## Calculated density and maximum atomic spin moment for crystals of space group P4mm

The table below lists the density and maximum atomic spin moment of 8 crystals of space group P4mm, calculated with PBEsol in VASP 6.6.1. The column for the mean atomic mass requires no calculation, as it is given by the formula of each crystal.

<table>
<tr><th>crystal</th><th>density (g/cm³)</th><th>mean atomic mass (u)</th><th>max. spin moment of an atom (μB)</th></tr>
<tr><td>CoNiBi2O6</td><td>9.2</td><td>63</td><td>0.72</td></tr>
<tr><td>Co3Ni3Ru2</td><td>10.4</td><td>69</td><td>1.12</td></tr>
<tr><td>Na2Mn2AsP</td><td>4.3</td><td>44</td><td>1.57</td></tr>
<tr><td>VBiO3</td><td>8.5</td><td>62</td><td>1.61</td></tr>
<tr><td>FeCoPt2</td><td>16.0</td><td>126</td><td>2.77</td></tr>
<tr><td>FeCoNi3Pd3</td><td>10.4</td><td>76</td><td>3.04</td></tr>
<tr><td>MnFeCoPt</td><td>12.0</td><td>91</td><td>3.39</td></tr>
<tr><td>EuZrS2F2</td><td>6.2</td><td>58</td><td>6.42</td></tr>
</table>

The maximum atomic spin moment ranges from 0.72 μB for CoNiBi2O6 up to 6.42 μB for EuZrS2F2. Within this set of crystals, the mean atomic mass and the maximum atomic spin moment vary without any clear connection between them.